For 13 films with (001) faces, the electron affinity and band gap were calculated with HSE06@PBE using GPAW 26.7.0, and the results are given below. The crystal structures were relaxed beforehand with a different method, r2SCAN.

| crystal | crystal structure | film | electron affinity (eV) | band gap (eV) |
|---|---|---|---|---|
| RbCl(001) | rock salt | 13.4 Å | 1.010 | 6.0 |
| AlN(001) | rock salt | 14.2 Å | 1.128 | 4.4 |
| LiBr(001) | rock salt | 13.8 Å | 1.415 | 6.0 |
| BaO2(001) | I4/mmm | 13.7 Å | 1.685 | 4.0 |
| PbF2(001) | Pnma | 3.8 Å | 1.891 | 5.8 |
| CaSe(001) | rock salt | 8.8 Å | 1.904 | 3.4 |
| CsGaS2(001) | C2/c | 11.0 Å | 2.231 | 3.8 |
| MgSiO3(001) | C2/c | 9.8 Å | 2.537 | 5.0 |
| NbAlO4(001) | C2/m | 18.5 Å | 2.856 | 5.3 |
| CsI3(001) | Pnma | 5.0 Å | 3.681 | 3.0 |
| AgCl(001) | – | 11 Å, Ag at the surface | 4.138 | 2.6 |
| MgGeO3(001) | Pnma | 9.9 Å | 4.532 | 3.6 |
| SnO2(001) | Fd-3m | 4.5 Å | 4.777 | 2.8 |

Of all entries, SnO2(001) has the largest electron affinity, 4.777 eV, and RbCl(001) the smallest, 1.010 eV. Crystals with a larger electron affinity mostly have a smaller band gap, though not without exception.

Compare PbF2(001) and AlN(001): the electron affinity is 1.891 eV for PbF2(001) and 1.128 eV for AlN(001), yet the band gap of PbF2(001), 5.8 eV, is larger than that of AlN(001), 4.4 eV. A further exception is NbAlO4(001), which has a larger electron affinity than BaO2(001) (2.856 eV against 1.685 eV) but a larger band gap (5.3 eV against 4.0 eV). Almost the same electron affinity (1.891 eV for PbF2(001), 1.904 eV for CaSe(001)) goes with a clearly different band gap (5.8 eV against 3.4 eV).